The following table summarises the extinction coefficient at 193 nm, extinction coefficient at 589 nm and volume per atom of 12 crystals of two elements, each calculated with LAK as implemented in VASP.

| crystal | structure | extinction coefficient at 193 nm | extinction coefficient at 589 nm | volume per atom (Å³) |
|---|---|---|---|---|
| Mo3P2 | P4/mbm | 2.302 | 4.4 | 14.43 |
| NiGe | Pnma | 2.445 | 3.3 | 13.92 |
| MgSe | rock salt | 2.711 | 0.0 | 20.75 |
| TiO2 | I4_1/amd | 0.976 | 0.0 | 11.74 |
| SiO2 | P3_221 | 0.000 | 0.0 | 12.54 |
| Hf5Si3 | P6_3/mcm | 2.108 | 3.0 | 18.72 |
| MgO | rock salt | 0.127 | 0.0 | 9.28 |
| Ga2Mo3 | P4/mbm | 1.718 | 2.4 | 15.81 |
| Al2Mo3 | P4/mbm | 1.781 | 2.2 | 15.67 |
| TeO2 | P4_12_12 | 1.421 | 0.0 | 15.42 |
| Ti5Si3 | P6_3/mcm | 2.148 | 3.5 | 15.69 |
| IrGe | Pnma | 2.536 | 2.0 | 16.14 |

Looking down the table, one sees that the extinction coefficient at 193 nm mostly follows the volume per atom: crystals with a larger volume per atom usually have a higher extinction coefficient at 193 nm. Ga2Mo3 is an exception to this trend: its volume per atom is larger than that of NiGe (15.81 Å³ against 13.92 Å³), yet its extinction coefficient at 193 nm is lower (1.718 against 2.445). The extinction coefficient at 193 nm is highest for MgSe (2.711) and lowest for SiO2 (0.000).